Computed band gap and effective electron mass for a set of sheets that contain titanium

Using PBEsol calculations run in the unnamed code, the band gap and effective electron mass were determined for 6 sheets that contain titanium. The results are shown below.

```
crystal    band gap (eV)  electron mass (mₑ)
Hf2TiSnS8            0.5                0.36
ZrTiS6               0.5                0.55
ZrHf2TiS8            0.6                0.49
ZrTiSnS6             0.7                0.61
TiGeO3               1.8                3.14
MgTiO3               3.5                1.78
```

On the whole, the band gap follows the effective electron mass, with crystals of larger effective electron mass mostly showing a larger band gap. A counterexample is provided by ZrTiS6, whose effective electron mass of 0.55 mₑ is larger than the 0.49 mₑ of ZrHf2TiS8, while its band gap of 0.5 eV is smaller than that of ZrHf2TiS8, which is 0.6 eV.